The following table gives 7 crystals of three elements together with their densities of states near the Fermi level, as obtained from rev-vdW-DF2 calculations run in VASP 6.6.1. Before these calculations, the structures had been relaxed with another method, PBEsol. The mean atomic mass, by contrast, is not a result of the calculations. It can be found from the formula.

```
crystal   structure  DOS within 0.2 eV of the Fermi level (states/eV per atom)  mean atomic mass (u)
ZrTiSi2      Pmn2_1                                                      0.290                 48.82
Zr2Hf3N5       Immm                                                      0.290                 78.80
Cu3AuSn4       C2/m                                                      0.315                107.81
CoNiSi2      Pmn2_1                                                      0.333                 43.45
TiPdGe        P-62m                                                      0.496                 75.64
MgOsO3          R-3                                                      0.643                 52.51
HfNi4Sn       F-43m                                                      0.886                 88.66
```

In this table the mean atomic mass and the density of states near the Fermi level show no clear relation to each other.